### Results for crystals of space group P-62m that contain gallium: formation energy and density

This table holds calculated values of formation energy and density for 9 crystals of space group P-62m that contain gallium. The calculations used PBEsol and were run in VASP 6.6.1. The mean atomic mass column is computed from the chemical formula alone.

| crystal | formation energy (eV/atom) | mean atomic mass (u) | density (g/cm³) |
|---|---|---|---|
| MgBe9Ga2 | 0.327 | 20 | 3.058 |
| Li2Ga | -0.240 | 28 | 2.954 |
| NbGaP | -0.366 | 65 | 6.956 |
| YGaGe | -0.593 | 77 | 6.389 |
| GaAg2 | -0.078 | 95 | 9.722 |
| Ga2InHg3C3 | 0.728 | 99 | 9.418 |
| HfZnGa | -0.321 | 105 | 10.553 |
| GaAu6Si2 | 0.049 | 145 | 14.624 |
| GaBi5 | 0.100 | 186 | 10.765 |

In these data, the formation energy does not follow the density in any clear way. No crystal in the table exceeds the formation energy of Ga2InHg3C3, and none falls below that of YGaGe.